The band gaps reported here for 10 crystals of space group Pbcn are calculated values. I obtained them with PBE, as implemented in CP2K, and list them in the table. The structures used here had been relaxed with PBEsol in advance. Unlike the other columns, the mean atomic mass is not a result of the calculations but is fixed by the formula.

| crystal | mean atomic mass (u) | band gap (eV) |
|---|---|---|
| TaAlO4 | 45.3 | 3.37 |
| TiO2 | 26.6 | 2.62 |
| PbO2 | 79.7 | 0.00 |
| LaSbO4 | 54.1 | 3.09 |
| W2C | 126.6 | 0.00 |
| In2O3 | 55.5 | 0.94 |
| MgNb2O6 | 34.0 | 3.72 |
| SnO2 | 50.2 | 1.11 |
| Ga2O3 | 37.5 | 2.42 |
| GeO2 | 34.9 | 1.75 |

In the series GeO2 1.75 eV, SnO2 1.11 eV, PbO2 0.00 eV, where only one element changes down a group, the band gap falls at every step. The mean atomic mass and the band gap broadly run against each other in this table. A higher mean atomic mass usually comes with a smaller band gap.

The trend breaks down for LaSbO4 relative to GeO2. Its mean atomic mass is higher, at 54.1 u against 34.9 u, but its band gap is larger, at 3.09 eV against 1.75 eV. The comparison of TaAlO4 with TiO2 runs against the tendency too: the mean atomic mass is higher for TaAlO4 (45.3 u) than for TiO2 (26.6 u), but the band gap of TaAlO4 (3.37 eV) is larger than the 2.62 eV I calculate for TiO2.